Calculated elastic constant C33 and lattice parameter a in crystals of space group P3m1 that contain iodine

Calculations with PET-OMat-S+D3(BJ) in UPET 0.3.1 gave elastic constant C33 and lattice parameter a for 16 crystals of space group P3m1 that contain iodine. The table collects the results.

```
crystal   C33 (GPa)  a (Å)
LuCuIN          117  3.724
Ca2PI            72  4.289
LuCuPI           70  4.164
LuCuAsI          58  4.254
Ca2SbI           55  4.643
Ca2BiI           47  4.722
LuCuSbI          47  4.405
Be2PI            47  3.700
Zn4P2IBr         39  4.015
Cd2AsI           37  4.503
LuCuBiI          35  4.461
ZrPI             34  3.844
Be2SbI           34  4.041
Be2AsI           32  3.801
ZnPbI4           23  4.213
HgPbI4           20  4.390
```

The lattice parameter a does not follow the elastic constant C33 in any clear way here. One element moves down its group in Be2PI 3.700 Å, Be2AsI 3.801 Å, Be2SbI 4.041 Å. The lattice parameter a climbs at every step.